**Maximum atomic spin moment and maximum gap near the Fermi level for a set of point defects in crystals that contain silicon**

For 18 point defects in crystals that contain silicon, I calculated the maximum atomic spin moment and maximum gap near the Fermi level with r2SCAN in VASP. The results are in the table below.

```json
[
  {"crystal": "Ni2SiO4", "crystal structure": "spinel", "defect": "3.12% C", "max. spin moment of an atom (μB)": 1.667, "max. gap near the Fermi level (eV)": 1.284},
  {"crystal": "Hf2TiSiO8", "crystal structure": "Cmm2", "defect": "O vacancy (site 3 of 4), cell of 23 atoms", "max. spin moment of an atom (μB)": 0.819, "max. gap near the Fermi level (eV)": 1.891},
  {"crystal": "SiC", "crystal structure": "P6_3mc", "defect": "Co interstitial, cell of 73 atoms", "max. spin moment of an atom (μB)": 0.731, "max. gap near the Fermi level (eV)": 0.860},
  {"crystal": "Si3Sn3N8", "crystal structure": "C2", "defect": "Sn vacancy (site 2 of 2), cell of 27 atoms", "max. spin moment of an atom (μB)": 0.579, "max. gap near the Fermi level (eV)": 0.509},
  {"crystal": "Si3N4", "crystal structure": "P6_3/m", "defect": "6.25% C", "max. spin moment of an atom (μB)": 0.392, "max. gap near the Fermi level (eV)": 2.524},
  {"crystal": "SiGe5N8", "crystal structure": "I-4", "defect": "N interstitial, cell of 29 atoms", "max. spin moment of an atom (μB)": 0.351, "max. gap near the Fermi level (eV)": 0.865},
  {"crystal": "NaSi2N3", "crystal structure": "Cmc2_1", "defect": "16.7% Cd", "max. spin moment of an atom (μB)": 0.318, "max. gap near the Fermi level (eV)": 2.716},
  {"crystal": "SiO2", "crystal structure": "C2/c", "defect": "Br-doped, cell of 36 atoms", "max. spin moment of an atom (μB)": 0.285, "max. gap near the Fermi level (eV)": 2.849},
  {"crystal": "ZnSiN2", "crystal structure": "Pna2_1", "defect": "Ag-doped, cell of 32 atoms", "max. spin moment of an atom (μB)": 0.272, "max. gap near the Fermi level (eV)": 2.730},
  {"crystal": "Si3SnC4", "crystal structure": "P-43m", "defect": "Sn vacancy, cell of 63 atoms", "max. spin moment of an atom (μB)": 0.264, "max. gap near the Fermi level (eV)": 0.972},
  {"crystal": "Cd2Si2As3P", "crystal structure": "C2", "defect": "Ge-doped, cell of 32 atoms", "max. spin moment of an atom (μB)": 0.228, "max. gap near the Fermi level (eV)": 0.812},
  {"crystal": "Cd2SiGeO6", "crystal structure": "R3", "defect": "Cd-on-Ge antisite, cell of 40 atoms", "max. spin moment of an atom (μB)": 0.218, "max. gap near the Fermi level (eV)": 1.788},
  {"crystal": "Si3GeO8", "crystal structure": "Cmmm", "defect": "Bi-doped, cell of 48 atoms", "max. spin moment of an atom (μB)": 0.215, "max. gap near the Fermi level (eV)": 2.030},
  {"crystal": "Si2GeO6", "crystal structure": "C2", "defect": "12.5% Ga", "max. spin moment of an atom (μB)": 0.199, "max. gap near the Fermi level (eV)": 5.061},
  {"crystal": "SiGe3Sn2N8", "crystal structure": "Pm", "defect": "Bi-doped, cell of 28 atoms", "max. spin moment of an atom (μB)": 0.198, "max. gap near the Fermi level (eV)": 0.654},
  {"crystal": "TiSiC2", "crystal structure": "Cm", "defect": "P-doped, cell of 40 atoms", "max. spin moment of an atom (μB)": 0.162, "max. gap near the Fermi level (eV)": 0.572},
  {"crystal": "SiS2", "crystal structure": "I-42d", "defect": "Au-doped, cell of 24 atoms", "max. spin moment of an atom (μB)": 0.134, "max. gap near the Fermi level (eV)": 2.376},
  {"crystal": "ZnSiO3", "crystal structure": "R-3", "defect": "In-doped, cell of 40 atoms", "max. spin moment of an atom (μB)": 0.098, "max. gap near the Fermi level (eV)": 3.861}
]
```

I see no clear relation between the maximum atomic spin moment and the maximum gap near the Fermi level in this table.